## Computed longitudinal speed of sound, volume per atom and Young's modulus of crystals that contain gallium

The table below holds calculated values of longitudinal speed of sound, volume per atom and Young's modulus for 9 crystals that contain gallium. All of them come from PET-OMat-S+D3(BJ) runs in UPET 0.3.1.

```
crystal      structure  longitudinal speed of sound (km/s)  volume per atom (Å³)  Young's modulus (GPa)
Ga2InAs3          P3m1                                4.36                  24.8                     79
Al5Ga3Sb7As         P1                                4.48                  28.2                     75
GaF3              R-3c                                4.75                  11.9                     96
GaP               R-3m                                5.80                  20.3                    119
AlGa4AsP4           Cm                                5.94                  20.7                    119
ScGaInN3          P2_1                                6.36                  13.7                    151
Sr2VGaO6         Fm-3m                                7.30                  11.6                    248
Sc3GaIn2N6          C2                                7.38                  11.5                    281
Al2GaInN4       P4/mmm                                7.87                   9.9                    338
```

Ga2InAs3 shows the lowest longitudinal speed of sound, 4.36 km/s, and Al2GaInN4 the highest, 7.87 km/s. The table shows a tendency for the Young's modulus to increase with the longitudinal speed of sound. Al5Ga3Sb7As and Ga2InAs3 go against this tendency: Al5Ga3Sb7As has the higher longitudinal speed of sound (4.48 km/s against 4.36 km/s), yet its Young's modulus is lower (75 GPa against 79 GPa).